On the volume per atom and density of states near the Fermi level of crystals of three elements

For 8 crystals of three elements, volume per atom and density of states near the Fermi level were calculated with rSCAN in GPAW and are tabulated below.

| crystal | volume per atom (Å³) | DOS within 0.2 eV of the Fermi level (states/eV per atom) |
|---|---|---|
| NbV2N3 (P-6) | 10.0 | 0.263 |
| TiTaC2 (R-3m) | 10.6 | 0.280 |
| Hf2TaC3 (I4/mmm) | 12.0 | 0.200 |
| TaWMo2 (Heusler) | 16.1 | 0.429 |
| TiTaW2 (Heusler) | 16.3 | 1.144 |
| LiPd2Pb (Heusler) | 16.7 | 0.403 |
| Sc6Al2O (Fm-3m) | 19.1 | 1.008 |
| NaMoS3 (cubic perovskite) | 21.0 | 0.505 |

The largest volume per atom belongs to NaMoS3 (21.0 Å³), the smallest to NbV2N3 (10.0 Å³). Crystals whose volume per atom is larger tend to have a higher density of states near the Fermi level as well. One case against the tendency is NaMoS3 versus TiTaW2: volume per atom 21.0 Å³ against 16.3 Å³, but density of states near the Fermi level 0.505 states/eV per atom against 1.144 states/eV per atom, so the density of states near the Fermi level of NaMoS3 is lower. Although TaWMo2 and TiTaW2 nearly match in volume per atom (16.1 Å³ against 16.3 Å³), their densities of states near the Fermi level are clearly apart, 0.429 states/eV per atom against 1.144 states/eV per atom.